GPAW calculations at the HSE06@PBE level provide the gap between filled and empty levels and maximum atomic spin moment listed here for 9 point defects in crystals that contain phosphorus. The crystal structures had been relaxed with PBEsol before these calculations.

| crystal | crystal structure | defect | gap between filled and empty levels (eV) | max. spin moment of an atom (μB) |
|---|---|---|---|---|
| PH4F | P6_3mc | H vacancy (next to 1 P), cell of 35 atoms | 3.3 | 0.4 |
| Ba3Sr3P4O16 | C2/m | N-doped, cell of 26 atoms | 2.3 | 0.3 |
| Li3PO4 | P-43n | Pb-doped, cell of 32 atoms | 1.9 | 0.2 |
| TlPF6 | R-3m | Cd-doped, −1% biaxial strain in the (0001) plane, cell of 32 atoms | 1.6 | 0.3 |
| BPO4 | I-4 | B vacancy, cell of 29 atoms | 1.5 | 0.4 |
| InPS4 | C2 | 12.5% As, +0.75% biaxial strain in the (100) plane | 1.4 | 0.3 |
| Al2AsPO8 | I-4 | Hg-doped, cell of 24 atoms | 1.4 | 0.2 |
| RuP4 | P-1 | Ru-on-P antisite (site 1 of 6), cell of 30 atoms | 0.8 | 0.5 |
| KMgP | Cmme | H interstitial, −4.5% biaxial strain in the (110) plane, cell of 25 atoms | 0.8 | 0.1 |

Across the table, knowing the gap between filled and empty levels of a crystal says little about its maximum atomic spin moment.